For 15 films that contain indium, the ionisation energy, minimum direct gap, mean nearest-neighbour distance and surface energy were calculated with PBE using VASP. The values are given below.

| crystal | crystal structure | film | ionisation energy (eV) | minimum direct gap (eV) | mean nearest-neighbour distance (Å) | surface energy (J/m²) |
|---|---|---|---|---|---|---|
| Al3In2As3P2(11-20) | R3m | 4.1 Å | 5.561 | 1.99 | 2.414 | 0.488 |
| In3Sb2P(100) | I-4m2 | 6.8 Å | 4.602 | 0.49 | 2.728 | 0.415 |
| Al3GaIn2N6(10-10) | P31m | 9.9 Å | 5.236 | 1.26 | 1.917 | 1.480 |
| InSb(110) | zinc blende | 9.3 Å | 4.575 | 0.70 | 2.858 | 0.348 |
| ScGaIn2O6(11-20) | P-6m2 | 6.9 Å | 5.723 | 1.58 | 1.999 | 1.045 |
| InAs(110) | zinc blende | 6.6 Å | 4.910 | 0.83 | 2.670 | 0.483 |
| Ga2In3As2P3(100) | Imm2 | 4.1 Å | 5.125 | 1.21 | 2.450 | 0.428 |
| In3AsP2(100) | I-4m2 | 6.4 Å | 5.068 | 1.00 | 2.588 | 0.568 |
| InAlN2(11-20) | P3m1 | 6.7 Å | 5.412 | 1.10 | 1.915 | 1.305 |
| Ga2InN3(100) | Cmc2_1 | 5.0 Å | 5.897 | 1.08 | 1.922 | 1.562 |
| Ga2In3Sb4As(11-20) | R3m | 6.8 Å | 4.674 | 0.60 | 2.699 | 0.397 |
| InAgS2(11-20) | R-3m | 3.8 Å | 6.418 | 2.72 | 2.370 | 0.052 |
| In5As3P2(11-20) | R3m | 6.5 Å | 5.030 | 0.89 | 2.606 | 0.521 |
| In3Sb2As(100) | Imm2 | 4.6 Å | 4.897 | 1.40 | 2.707 | 0.303 |
| Sc5InN6(100) | C2/m | 13.7 Å | 3.794 | 0.25 | 2.230 | 1.172 |

On the whole, minimum direct gap increases along with ionisation energy: where the ionisation energy is higher, the minimum direct gap is usually larger too. Exceptions exist, such as Ga2InN3(100) compared with In3Sb2As(100). The ionisation energy of Ga2InN3(100) (5.897 eV) is higher than that of In3Sb2As(100) (4.897 eV), but its minimum direct gap (1.08 eV) is smaller than 1.40 eV.